The table below lists the density and minimum optical phonon frequency of 12 crystals that contain silicon, calculated with SCAN in VASP.

```json
[
  {"crystal": "Mg2Si", "structure": "antifluorite", "density (g/cm³)": 2.025, "min. optical phonon at Γ (cm⁻¹)": 267.85},
  {"crystal": "Si7Ge", "structure": "P-43m", "density (g/cm³)": 2.754, "min. optical phonon at Γ (cm⁻¹)": 124.87},
  {"crystal": "SiC", "structure": "P-6m2", "density (g/cm³)": 3.057, "min. optical phonon at Γ (cm⁻¹)": 200.06},
  {"crystal": "SiC", "structure": "wurtzite", "density (g/cm³)": 3.232, "min. optical phonon at Γ (cm⁻¹)": 273.43},
  {"crystal": "BaAlSiH", "structure": "P3m1", "density (g/cm³)": 3.777, "min. optical phonon at Γ (cm⁻¹)": 141.57},
  {"crystal": "SiGe", "structure": "P-6m2", "density (g/cm³)": 3.960, "min. optical phonon at Γ (cm⁻¹)": 23.99},
  {"crystal": "TiSiO4", "structure": "Cmmm", "density (g/cm³)": 4.265, "min. optical phonon at Γ (cm⁻¹)": -120.38},
  {"crystal": "SiSn", "structure": "P-6m2", "density (g/cm³)": 4.522, "min. optical phonon at Γ (cm⁻¹)": -32.69},
  {"crystal": "ZrBeSi", "structure": "P6_3/mmc", "density (g/cm³)": 4.906, "min. optical phonon at Γ (cm⁻¹)": 180.89},
  {"crystal": "CoSi2", "structure": "fluorite", "density (g/cm³)": 5.136, "min. optical phonon at Γ (cm⁻¹)": 324.96},
  {"crystal": "RuSi2", "structure": "fluorite", "density (g/cm³)": 5.889, "min. optical phonon at Γ (cm⁻¹)": 273.81},
  {"crystal": "HfNiSi", "structure": "half-Heusler", "density (g/cm³)": 9.427, "min. optical phonon at Γ (cm⁻¹)": 242.22}
]
```

The minimum optical phonon frequency ranges from -120.38 cm⁻¹ for TiSiO4 up to 324.96 cm⁻¹ for CoSi2. There is no clear tendency between minimum optical phonon frequency and density among these crystals. The table lists imaginary frequencies as negative numbers. If one appears, the structure is not stable in this form.